Point defects in crystals that contain gallium: change in volume per atom and distance to the site's neighbours

The change in volume per atom and distance to the site's neighbours of 20 point defects in crystals that contain gallium were calculated with MACE-MPA-0+D3(BJ) in MACE and are gathered in the table that follows.

| crystal | crystal structure | defect | change in volume (%) | mean distance to neighbours (Å) |
|---|---|---|---|---|
| AlGa3O6 | R3 | 16.7% Ge | 0.707 | 1.964 |
| GaAlN2 | P3m1 | 12.5% C | 1.338 | 1.977 |
| AlGa2As2P | Pm | Be-doped, cell of 24 atoms | -2.037 | 2.261 |
| LiGa2CuSe4 | I-4 | Si-doped, cell of 32 atoms | -1.063 | 2.328 |
| Ga2Tl2Se3S | P3m1 | 8.33% P | -0.438 | 2.361 |
| Al3GaIn2N6 | P3m1 | Ge-doped, cell of 36 atoms | 4.498 | 2.386 |
| Ga4Se3S | P3m1 | 6.25% Si | -0.941 | 2.392 |
| GaInN2 | P3m1 | S-doped, +1% biaxial strain in the (0001) plane, cell of 36 atoms | 1.618 | 2.399 |
| GaIn3S4 | P3m1 | Al-doped, cell of 32 atoms | -0.970 | 2.413 |
| YGa4InN6 | P3m1 | As-doped, cell of 36 atoms | 3.994 | 2.431 |
| Ga3Te2Se | Cm | 25% As | -3.507 | 2.472 |
| GaInAs2 | R3m | Ge-doped, cell of 28 atoms | -1.676 | 2.473 |
| Ga2SeS | R3m | Cl-doped, cell of 32 atoms | -0.181 | 2.492 |
| Ga3In3Sb5P | Pm | 20% Si | -4.543 | 2.543 |
| AlGaBiAs | I2_12_12_1 | 12.5% Si, +2% biaxial strain in the (001) plane | -0.344 | 2.576 |
| GaInAsP | I2_12_12_1 | 12.5% Cd | -0.200 | 2.590 |
| Al4GaSb2As3 | Imm2 | Pb-doped, cell of 30 atoms | 2.335 | 2.775 |
| Ga2In2TeSe3 | P3m1 | 16.7% Cl | -1.723 | 2.797 |
| GaInSeS | R3m | I-doped, cell of 28 atoms | 0.097 | 2.805 |
| GaIn3Te4 | P3m1 | Pb-doped, cell of 32 atoms | 0.119 | 2.911 |

The change in volume per atom and the distance to the site's neighbours show no clear relation in this table.